The table below lists the volumes per atom of 9 crystals of two elements, which we calculate with revPBE+D4 in VASP. We take the mean atomic mass directly from the formula rather than from the calculations.

```
crystal    structure  volume per atom (Å³)  mean atomic mass (u)
PtSe2      CdI2 type                 19.27                117.67
SnSe2      CdI2 type                 24.97                 92.22
InAs     zinc blende                 28.46                 94.87
AlSn         WC type                 24.12                 72.85
ScF3       ReO3 type                 16.86                 25.49
SnO           P4/nmm                 17.11                 67.35
BP       zinc blende                 11.13                 20.89
MgB2          P6/mmm                  9.20                 15.31
BAs      zinc blende                 13.28                 42.87
```

- The volume per atom ranges from 9.20 Å³ for MgB2 to 28.46 Å³ for InAs.
- In most cases, a crystal with a higher mean atomic mass also has a larger volume per atom.
- The tendency does not hold for PtSe2 and SnSe2. With 117.67 u against 92.22 u, PtSe2 has the higher mean atomic mass, yet its volume per atom is smaller: 19.27 Å³ against 24.97 Å³.
- Averaged over the 3 crystals that contain boron, the volume per atom is 11.20 Å³, compared with 21.80 Å³ for the rest.